For 9 crystals of space group P4/mmm, density and mean nearest-neighbour distance were calculated with PET-OMAD-S using UPET 0.3.1 and are tabulated below.

\begin{tabular}{lrr}
\hline
crystal & density (g/cm³) & mean nearest-neighbour distance (Å) \\
\hline
AlGaIr2 & 14.75 & 2.60 \\
Ba2ZrNbO6 & 6.53 & 2.22 \\
Tl2IBr & 6.70 & 3.37 \\
Zr4AgAu & 9.03 & 2.97 \\
Al2Ru & 5.20 & 2.52 \\
BeHgS2 & 6.73 & 2.55 \\
HfTi & 9.82 & 2.96 \\
MgZr2BrN3 & 5.53 & 2.24 \\
RbLiI2 & 3.61 & 3.41 \\
\hline
\end{tabular}

Here the mean nearest-neighbour distance says little about the density. AlGaIr2 has the highest density (14.75 g/cm³), RbLiI2 the lowest density (3.61 g/cm³).